### Crystals that contain cadmium: effective electron mass and band gap

For 10 crystals that contain cadmium, the effective electron mass and band gap were calculated with PBE using FLEUR and are given below. The structures used had been relaxed beforehand with PBEsol. The mean atomic mass is not a result of the calculations but follows from the chemical formula.

| crystal | structure | electron mass (mₑ) | mean atomic mass (u) | band gap (eV) |
|---|---|---|---|---|
| ZnCd2Te2Se | P3m1 | 0.064 | 104.1 | 0.4 |
| In2CdTe4 | I-4 | 0.095 | 121.8 | 0.9 |
| MgCdTe2 | R3m | 0.115 | 98.0 | 1.4 |
| MgZn2CdO4 | I-42m | 0.181 | 41.4 | 0.9 |
| ZrCdAu6Se6 | R3 | 0.215 | 132.8 | 0.5 |
| Cd2BrCl3 | P-6m2 | 0.247 | 68.5 | 1.1 |
| CsKCd2Cl6 | Fm-3m | 0.252 | 61.0 | 1.9 |
| CdPbTe2 | P3m1 | 0.313 | 143.7 | 0.8 |
| CdF2 | fluorite | 0.383 | 50.1 | 3.1 |
| CdPb3F8 | Pm-3m | 1.582 | 73.8 | 4.2 |

A larger band gap is in general accompanied by a larger effective electron mass. An exception is formed by MgCdTe2 and CdPbTe2: MgCdTe2 has the larger band gap (1.4 eV against 0.8 eV), yet its effective electron mass is smaller (0.115 mₑ against 0.313 mₑ). The largest effective electron mass in the table is found for CdPb3F8 (1.582 mₑ), the smallest for ZnCd2Te2Se (0.064 mₑ).